The change in volume per atom and substitution energy of 12 point defects in crystals that contain calcium are listed in the table below. All values were calculated with MACE-MPA-0 in MACE.

\begin{tabular}{lrrrr}
\hline
crystal & crystal structure & defect & change in volume (\%) & substitution energy (eV) \\
\hline
CaMgF4 & I4\_1md & Au-doped, cell of 24 atoms & -0.004 & 9.566 \\
CaAlF5 & C2/c & Pb-doped, cell of 28 atoms & 7.985 & 6.763 \\
CaCdF4 & R-3m & In-doped, cell of 24 atoms & -0.280 & 5.278 \\
CaPd5 & P6/mmm & Na-doped, +1.6\% biaxial strain in the (0001) plane, cell of 36 atoms & -0.062 & 2.227 \\
Ca4GeN4 & P2\_1/c & Sb-doped, cell of 36 atoms & 2.019 & 1.608 \\
CaGe2 & CdI2 type & Na-doped, cell of 27 atoms & -0.336 & 1.124 \\
Ca2ZnN2 & I4/mmm & Cu-doped, cell of 25 atoms & -0.265 & 0.538 \\
CaH2 & Pnma & Lu-doped, cell of 24 atoms & -1.992 & 0.247 \\
CaRh2 & cubic Laves & Pd-doped, cell of 24 atoms & 0.399 & -0.386 \\
CaSi2 & R-3m & La-doped, cell of 24 atoms & 0.603 & -0.393 \\
Ca3VAs2C & P-6m2 & Ta-doped, cell of 28 atoms & 0.716 & -0.659 \\
CaZnC2O6 & R-3 & Al-doped, cell of 40 atoms & 2.280 & -0.760 \\
\hline
\end{tabular}

The change in volume per atom is largest for Pb-doped CaAlF5 (7.985 %) and smallest for Lu-doped CaH2 (-1.992 %). Within this set, the substitution energy cannot be inferred from the change in volume per atom, as no clear trend connects the two. The 3 crystals that contain fluorine have a mean change in volume per atom of 2.567 %, compared with 0.374 % for the remaining crystals. The defect energies are stated for neutral defects, with atoms exchanged with the pure elements.